On the effective electron mass, formation energy and volume per atom of crystals that contain sulfur

The table below lists the effective electron mass, formation energy and volume per atom of 11 crystals that contain sulfur, as calculated with PBE+D4 in CP2K.

| crystal | structure | electron mass (mₑ) | formation energy (eV/atom) | volume per atom (Å³) |
|---|---|---|---|---|
| La2Se2S | P-6m2 | 0.67 | -1.793 | 34.43 |
| Cd10Te8SeS | Pm | 0.06 | -0.404 | 33.28 |
| Zn2Cd4Te4SeS | C2 | 0.07 | -0.539 | 29.92 |
| ZnCd3Te2SeS | Cm | 0.07 | -0.501 | 29.18 |
| In2SeS | P-6m2 | 0.09 | -0.563 | 27.70 |
| Zn8Te4SeS3 | I-4m2 | 0.11 | -0.613 | 24.30 |
| Zn2HgSe2S | I-4m2 | 0.05 | -0.566 | 23.80 |
| GaInS2 | P-6m2 | 0.15 | -0.667 | 23.52 |
| ZnHgS2 | P-4m2 | 0.07 | -0.573 | 22.62 |
| MgZn3CdS5 | R3m | 0.18 | -0.973 | 21.14 |
| MgZn2S3 | I-4m2 | 0.19 | -1.134 | 20.60 |

No crystal in the table exceeded La2Se2S in effective electron mass (0.67 mₑ), and none fell below Zn2HgSe2S (0.05 mₑ). The effective electron mass and the formation energy generally moved in opposite directions: a larger effective electron mass mostly went with a lower formation energy. Compared with Zn2HgSe2S, ZnCd3Te2SeS had a larger effective electron mass, 0.07 mₑ against 0.05 mₑ, and yet a higher formation energy, -0.501 eV/atom against -0.566 eV/atom, contrary to the tendency.

It should be kept in mind that calculations of this kind did not establish that each crystal could be prepared, and some existed only in theory.